# Table of Fermi velocities: crystals of space group P4/mmm

We calculated the Fermi velocities of 6 crystals of space group P4/mmm with SCAN, using VASP. The results are collected in the table. Before these calculations, all structures were relaxed with PBEsol. Mind that the mean atomic mass is not calculated here. It is fixed by the chemical formula.

```
crystal  mean Fermi velocity (×10⁵ m/s)  mean atomic mass (u)
Al2CuRh                            7.80                    55
YHfN2                              9.70                    74
Pd2SiGe                            7.05                    78
NbAlRh2                            6.18                    81
Al2RhIr                            4.60                    87
ZnAlW2                             5.61                   115
```

The highest Fermi velocity in the table belongs to YHfN2, at 9.70 ×10⁵ m/s. The lowest belongs to Al2RhIr, at 4.60 ×10⁵ m/s. There is a tendency for the Fermi velocity to be lower when the mean atomic mass is higher. Compare YHfN2 with Al2CuRh. The mean atomic mass of YHfN2 is higher (74 u against 55 u), while its Fermi velocity is higher (9.70 ×10⁵ m/s against 7.80 ×10⁵ m/s), contrary to the tendency.